Results for crystals of space group F-43m: density of states near the Fermi level, maximum atomic spin moment and Fermi velocity

For 6 crystals of space group F-43m we calculated the density of states near the Fermi level, maximum atomic spin moment and Fermi velocity with revPBE in SIESTA 5.4.2, and the results are in the table below. The structures used here come from an earlier relaxation with PBEsol.

```
crystal,DOS within 0.2 eV of the Fermi level (states/eV per atom),max. spin moment of an atom (μB),mean Fermi velocity (×10⁵ m/s)
Fe2NiSi,0.842,2.6,3.1
MnNiRhSn,0.734,3.6,4.2
MnNiPdGe,0.535,3.8,5.1
MnNiRhGe,0.780,3.6,3.6
MnCoNiGe,0.908,3.4,2.9
CoCuAgMo,1.016,0.9,2.0
```

MnNiPdGe comes out with the largest maximum atomic spin moment, at 3.8 μB, while CoCuAgMo has the smallest maximum atomic spin moment, at 0.9 μB. There is a rough trend that the Fermi velocity is higher where the maximum atomic spin moment is larger. The trend breaks for MnCoNiGe and Fe2NiSi. MnCoNiGe has a maximum atomic spin moment of 3.4 μB and Fe2NiSi one of 2.6 μB, yet the Fermi velocity is 2.9 ×10⁵ m/s for MnCoNiGe and 3.1 ×10⁵ m/s for Fe2NiSi, so lower for MnCoNiGe. The 3 crystals that contain germanium have a mean maximum atomic spin moment of 3.6 μB, the others one of 2.4 μB.